**Crystals with the hcp structure: computed density and lattice parameter a**

For 9 crystals with the hcp structure we compute the density and lattice parameter a with r2SCAN+rVV10 in VASP. The table gives the values.

\begin{tabular}{lrr}
\hline
crystal & density (g/cm³) & a (Å) \\
\hline
Be & 1.9 & 2.262 \\
Si & 3.4 & 2.617 \\
Ru & 12.5 & 2.700 \\
Nb & 8.4 & 2.853 \\
Ti & 4.6 & 2.930 \\
Zr & 6.5 & 3.237 \\
Sc & 3.0 & 3.323 \\
Lu & 10.1 & 3.498 \\
Y & 4.5 & 3.670 \\
\hline
\end{tabular}

Y gives the largest lattice parameter a, 3.670 Å. At the other end, Be gives 2.262 Å. For these crystals, knowing the density tells us little about the lattice parameter a.